Below are 8 crystals of space group P4/mmm with their mean nearest-neighbour distance and formation energy, as calculated in VASP 6.6.1 with r2SCAN.

```
crystal    mean nearest-neighbour distance (Å)  formation energy (eV/atom)
SrCaZr2O6                                 2.23                     −3.5250
BaSrTa2O6                                 2.19                     −3.1643
LaTiTeO2                                  2.38                     −2.0609
YScAl2N4                                  2.14                     −1.4180
CdSnTeS                                   2.88                     −0.3332
InHgO                                     2.44                     −0.1427
Al6AuSn                                   2.83                      0.0718
GaCuRe2                                   2.58                      0.4414
```

On the whole, the mean nearest-neighbour distance and the formation energy go up together: a larger mean nearest-neighbour distance tends to come with a higher formation energy. SrCaZr2O6 and YScAl2N4 do not follow this. The mean nearest-neighbour distance of SrCaZr2O6 is larger (2.23 Å versus 2.14 Å), but its formation energy of −3.5250 eV/atom is lower than the −1.4180 eV/atom of YScAl2N4. The largest mean nearest-neighbour distance in the table belongs to CdSnTeS (2.88 Å), the smallest mean nearest-neighbour distance to YScAl2N4 (2.14 Å).

These results don't settle whether each crystal can be made. Some of them have only ever existed on paper.